The table we put together listed the distance to the site's neighbours, substitution energy and density of states near the Fermi level of 13 bismuth-doped crystals, all calculated with PBE+D3(BJ) in the unnamed plane-wave code.

| crystal | crystal structure | defect | mean distance to neighbours (Å) | substitution energy (eV) | DOS within 0.4 eV of the Fermi level (states/eV per atom) |
|---|---|---|---|---|---|
| Zr3Te5S | P3m1 | Bi-doped, cell of 36 atoms | 3.0343 | 1.3 | 0.37 |
| HfTiTe4 | P-3m1 | Bi-doped, cell of 24 atoms | 3.0199 | 3.1 | 0.46 |
| NbWTe2Se2 | P3m1 | Bi-doped, cell of 24 atoms | 2.9144 | 3.3 | 0.38 |
| NaAlTe2 | Amm2 | Bi-doped, cell of 36 atoms | 2.8586 | 1.2 | 0.36 |
| WMoTe4 | P2_1/m | Bi-doped, cell of 24 atoms | 2.8564 | 1.0 | 0.37 |
| TaSnSe4 | P-3m1 | Bi-doped, cell of 24 atoms | 2.8335 | 1.3 | 0.22 |
| PtTe2 | CdI2 type | Bi-doped, cell of 27 atoms | 2.7837 | 0.1 | 0.35 |
| NbWSe4 | P-6m2 | Bi-doped, cell of 24 atoms | 2.7823 | 3.9 | 0.57 |
| TaWSe3S | P3m1 | Bi-doped, cell of 24 atoms | 2.7390 | 4.3 | 0.24 |
| Pt5Se8S2 | P-3m1 | Bi-doped, cell of 60 atoms | 2.7255 | 0.5 | 0.26 |
| NbWSeS3 | P3m1 | Bi-doped, cell of 24 atoms | 2.7250 | 4.8 | 0.28 |
| TiSnS4 | P2/m | Bi-doped, cell of 24 atoms | 2.7226 | 3.5 | 0.24 |
| Sn2PbO3 | P2_1/m | Bi-doped, cell of 24 atoms | 2.2651 | 1.3 | 0.09 |

Crystals whose distance to the site's neighbours was larger usually had a density of states near the Fermi level that was higher as well, with some exceptions. Take Bi-doped NaAlTe2 and Bi-doped NbWSe4. Bi-doped NaAlTe2 had a larger distance to the site's neighbours (2.8586 Å vs. 2.7823 Å) but a lower density of states near the Fermi level (0.36 states/eV per atom vs. 0.57 states/eV per atom), which went against the trend. We saw the same thing again with Bi-doped TaSnSe4 and Bi-doped NbWSeS3. Of the two, Bi-doped TaSnSe4 had the larger distance to the site's neighbours (2.8335 Å versus 2.7250 Å), and still it had the lower density of states near the Fermi level, 0.22 states/eV per atom versus 0.28 states/eV per atom. Of all the crystals, Bi-doped Zr3Te5S had the largest distance to the site's neighbours, 3.0343 Å, and Bi-doped Sn2PbO3 had the smallest distance to the site's neighbours, 2.2651 Å. For the defects, we used neutral charge states and energies relative to the pure elements, with which atoms were exchanged.